**Aluminium vacancies: defect formation energy, maximum shift of a host atom and density of states near the Fermi level**

Here are 15 aluminium vacancies, and for each one we've got the defect formation energy, maximum shift of a host atom and density of states near the Fermi level, computed with PBEsol using VASP 6.6.1.

```
crystal      crystal structure                                                       defect  defect formation energy (eV)  max. shift of a host atom (Å)  DOS within 0.4 eV of the Fermi level (states/eV per atom)
Ti4Al3Ga                  Cmmm   Al vacancy (next to 2 Al, 2 Ga and 8 Ti), cell of 31 atoms                           2.7                            0.0                                                        0.9
Al2CoRu                Heusler                                 Al vacancy, cell of 31 atoms                           4.4                            0.1                                                        0.9
AlPt3                   I4/mcm                                 Al vacancy, cell of 31 atoms                           1.2                            0.2                                                        0.7
Ti4AlCdC2                P-6m2                                 Al vacancy, cell of 31 atoms                           3.0                            0.0                                                        0.6
Ti3Al8Mo                  Imm2                   Al vacancy (site 1 of 8), cell of 23 atoms                           2.0                            0.1                                                        0.5
LaAl3Pd2                P6/mmm                                 Al vacancy, cell of 35 atoms                           2.1                            0.0                                                        0.5
TiNbAl6                   C2/m   Al vacancy (next to 8 Al, 1 Nb and 3 Ti), cell of 23 atoms                           2.8                            0.1                                                        0.5
TiTaAl6                   Cmmm                   Al vacancy (site 2 of 3), cell of 31 atoms                           2.8                            0.2                                                        0.4
Al5Co                     P2/m         Al vacancy (next to 8 Al and 4 Co), cell of 35 atoms                           0.7                            0.6                                                        0.4
Zr3Ta3Al2C4              P-3m1                                 Al vacancy, cell of 35 atoms                           3.5                            0.1                                                        0.4
Al6Pt6W                     Cm                   Al vacancy (site 1 of 4), cell of 25 atoms                           1.9                            0.2                                                        0.4
Al7Cu                     C2/m                   Al vacancy (site 3 of 4), cell of 23 atoms                           0.9                            0.3                                                        0.4
Al8Cu3Pt                  C222  Al vacancy (next to 11 Al, 2 Cu and 2 Pt), cell of 35 atoms                           1.6                            0.1                                                        0.4
TaNb2Al12Mo               Pmmm                   Al vacancy (site 6 of 6), cell of 31 atoms                           2.2                            0.1                                                        0.3
AlBSb2                     R3m                                 Al vacancy, cell of 27 atoms                           0.4                            0.4                                                        0.2
```

Crystals with a higher defect formation energy mostly have a smaller maximum shift of a host atom. One exception is the Al vacancy in Al2CoRu against the Al vacancy in Ti4Al3Ga: the Al vacancy in Al2CoRu has the higher defect formation energy (4.4 eV versus 2.7 eV), but its maximum shift of a host atom is larger, 0.1 Å versus 0.0 Å. Compare the Al vacancy in TiTaAl6 with the Al vacancy in Ti3Al8Mo as well: the Al vacancy in TiTaAl6 has a higher defect formation energy, 2.8 eV against 2.0 eV, and still its maximum shift of a host atom of 0.2 Å is larger than the 0.1 Å we get for the Al vacancy in Ti3Al8Mo. The range of defect formation energy runs from 0.4 eV for the Al vacancy in AlBSb2 up to 4.4 eV for the Al vacancy in Al2CoRu. All defects are taken as neutral. Their energies refer to exchanging atoms with the pure elements.